Crystals of space group C2/c that contain oxygen, calculated lattice parameter c and density

For 6 crystals of space group C2/c that contain oxygen, the lattice parameter c and density below were calculated with vdW-DF-cx using SIESTA 5.4.2. Mean atomic mass is derived from composition and is not a calculated result.

| crystal | mean atomic mass (u) | c (Å) | density (g/cm³) |
|---|---|---|---|
| Ta2O5 | 63.13 | 5.51 | 8.8 |
| BaCaPdO3 | 55.30 | 5.40 | 6.0 |
| Mn2CrO4 | 32.27 | 5.97 | 5.0 |
| ZrMo2O8 | 37.37 | 7.46 | 4.8 |
| Li2ZrO3 | 25.52 | 5.38 | 4.2 |
| Li2TiO3 | 18.29 | 5.04 | 3.5 |

The density is highest for Ta2O5 and lowest for Li2TiO3, at 8.8 g/cm³ and 3.5 g/cm³. Density and mean atomic mass tend to rise together: a higher density mostly means a higher mean atomic mass. Mn2CrO4 is an exception: its density is higher than that of ZrMo2O8 (5.0 g/cm³ against 4.8 g/cm³), yet its mean atomic mass is lower (32.27 u against 37.37 u). ZrMo2O8 has heavier atoms than Mn2CrO4 but is still less dense, since its volume per atom of 13.013 Å³ exceeds the 10.614 Å³ of Mn2CrO4.